**Point defects in crystals that contain gallium: calculated distance to the site's neighbours and density of states near the Fermi level**

Below are 9 point defects in crystals that contain gallium. Their distance to the site's neighbours and density of states near the Fermi level come from PBE calculations carried out in SIESTA.

| crystal | crystal structure | defect | mean distance to neighbours (Å) | DOS within 0.4 eV of the Fermi level (states/eV per atom) |
|---|---|---|---|---|
| Ga3Sb2As | P3m1 | Ge-doped, cell of 24 atoms | 2.52 | 0.15 |
| CaGa | Cmcm | 12.5% Sn | 2.84 | 0.56 |
| GaIn2SbAs2 | P3m1 | 12.5% Sn | 2.73 | 0.14 |
| Ga3PN2 | P6_3mc | 25% C | 2.02 | 0.13 |
| Ga3InSb2As2 | R3m | 12.5% N | 2.23 | 0.12 |
| Li4Ga2PdPt | R3m | Si-doped, cell of 32 atoms | 2.56 | 0.32 |
| AlGaAsN | P3m1 | 25% C | 2.00 | 0.15 |
| AlGa5P2N4 | P3m1 | 8.33% O | 2.14 | 0.09 |
| GaInSb2 | R3m | 6.25% Te | 2.97 | 0.11 |

The density of states near the Fermi level and the distance to the site's neighbours vary here without a clear connection. The 3 crystals that contain nitrogen have a mean distance to the site's neighbours of 2.05 Å, the others one of 2.64 Å.